**Crystals of three elements: calculated minimum direct gap, density, maximum zone-centre phonon frequency without LO shift and refractive index**

We calculated minimum direct gap, density, maximum zone-centre phonon frequency without LO shift and refractive index for 7 crystals of three elements. The method was r2SCAN, and the program was the unnamed code.

```
crystal          structure  minimum direct gap (eV)  density (g/cm³)  max. phonon at Γ, no LO shift (cm⁻¹)  long-wavelength refractive index
KMgF3     cubic perovskite                    8.613            3.169                                474.70                             1.423
Ba2ZrO4             I4/mmm                    3.767            6.018                                532.85                             2.038
Bi2SO2                Pnnm                    1.646            8.864                                546.57                             3.033
InAlN2               P-4m2                    1.537            5.514                                647.58                             2.381
Al5Ga3N8                Pm                    3.781            4.396                                810.52                             2.148
Y2Si2O7             P2_1/m                    6.106            4.064                               1051.61                             1.760
BaMgC4                Cmmm                    2.656            2.952                               1936.55                             1.832
```

The highest refractive index belongs to Bi2SO2. The lowest belongs to KMgF3. As a tendency, a higher refractive index goes with a smaller minimum direct gap. Al5Ga3N8 and BaMgC4 go against the tendency. The refractive index is higher for Al5Ga3N8, at 2.148 against 1.832. Its minimum direct gap is still larger, at 3.781 eV against 2.656 eV.